# Maximum zone-centre phonon frequency without LO shift and formation energy of crystals of space group P3m1: calculated values

The table lists the maximum zone-centre phonon frequency without LO shift and formation energy of 14 crystals of space group P3m1, calculated with MACE-MPA-0 in MACE 0.3.16.

| crystal | max. phonon at Γ, no LO shift (cm⁻¹) | formation energy (eV/atom) |
|---|---|---|
| Hf3Nb2 | 149.7 | 0.1666 |
| Fe2CoPd | 221.9 | 0.0991 |
| Si7SnC8 | 856.9 | -0.0880 |
| TaCrMoC3 | 571.4 | -0.1530 |
| TaRuCN | 408.6 | -0.1681 |
| CaGeCO | 813.6 | -0.2753 |
| AuPdSnBi | 158.4 | -0.2796 |
| CaZn5CdPd5 | 249.5 | -0.3639 |
| Al3FePt4 | 364.8 | -0.5615 |
| Y4AlGaAs6 | 325.1 | -0.7510 |
| ZnCd2HgO4 | 496.9 | -0.9985 |
| ZrTaNb4N6 | 552.0 | -1.1284 |
| ScAl5N6 | 796.6 | -1.4266 |
| SrCeO3 | 492.3 | -3.2688 |

The formation energy ranged from -3.2688 eV/atom for SrCeO3 to 0.1666 eV/atom for Hf3Nb2. We found no systematic connection between the formation energy and the maximum zone-centre phonon frequency without LO shift here. For the 3 crystals that contain oxygen, the mean formation energy came to -1.5142 eV/atom. For the remaining crystals it came to -0.4231 eV/atom. A close match in formation energy between CaGeCO (-0.2753 eV/atom) and AuPdSnBi (-0.2796 eV/atom) was not reflected in the maximum zone-centre phonon frequency without LO shift, which was 813.6 cm⁻¹ and 158.4 cm⁻¹, respectively.

The calculations did not show that all of the crystals can be prepared. Some of them exist only on paper.